Crystals that contain zinc: band gap and formation energy

Below are band gap and formation energy of 18 crystals that contain zinc. None of the values is measured. They were computed in SIESTA with PBEsol+D3. Mean atomic mass is derived from the formula. It is not an output of the calculations.

```
crystal        structure  band gap (eV)  mean atomic mass (u)  formation energy (eV/atom)
MgZnBr4             P2/m          3.564                  68.2                     -1.5131
ZnS               P6_3mc          2.475                  48.7                     -0.7987
Zn2SeS              P3m1          1.723                  60.4                     -0.6645
Mg2Zn3O5             R3m          1.467                  32.5                     -2.0234
Mg2Zn3CdO6          P3m1          1.444                  37.8                     -1.9459
ZnTe              P6_3mc          1.400                  96.5                     -0.1787
ZnPbI4              P3m1          1.366                 130.0                     -0.9485
ZnSnO3               R3c          1.080                  46.4                     -1.6784
Zn4Te3S             Pmm2          1.059                  84.5                     -0.3413
ZnCdSi2As4           I-4          1.000                  66.7                     -0.1075
MgZn2CdO4           Ima2          0.953                  41.4                     -1.7637
ZnCd2Te3              Pm          0.931                 112.2                     -0.2377
K2Zn6O7         P4_2/mnm          0.837                  38.8                     -1.5557
ZnCdSn2O6             R3          0.745                  51.1                     -1.5974
ZnCd3O4            P-43m          0.000                  58.3                     -1.1679
ZnCdO2              P3m1          0.000                  52.4                     -1.2820
Zn4Ge2SnPbAs8         C2          0.000                  83.3                     -0.0541
ZnHgTeSe            Pmm2          0.000                 118.1                     -0.2204
```

The highest formation energy belongs to Zn4Ge2SnPbAs8, at -0.0541 eV/atom. The lowest belongs to Mg2Zn3O5, at -2.0234 eV/atom. The formation energy and the mean atomic mass tend to rise together. Crystals with a higher formation energy mostly have a higher mean atomic mass. ZnCdSi2As4 and ZnPbI4 form an exception. ZnCdSi2As4 has a higher formation energy (-0.1075 eV/atom against -0.9485 eV/atom). Its mean atomic mass is lower all the same (66.7 u against 130.0 u). Mean formation energy: -1.6268 eV/atom for the 8 crystals that contain oxygen, -0.5064 eV/atom for all others.

PBEsol+D3 usually underestimates band gaps relative to measurement. These calculations do not show whether all of these crystals can be made. Some exist only on paper.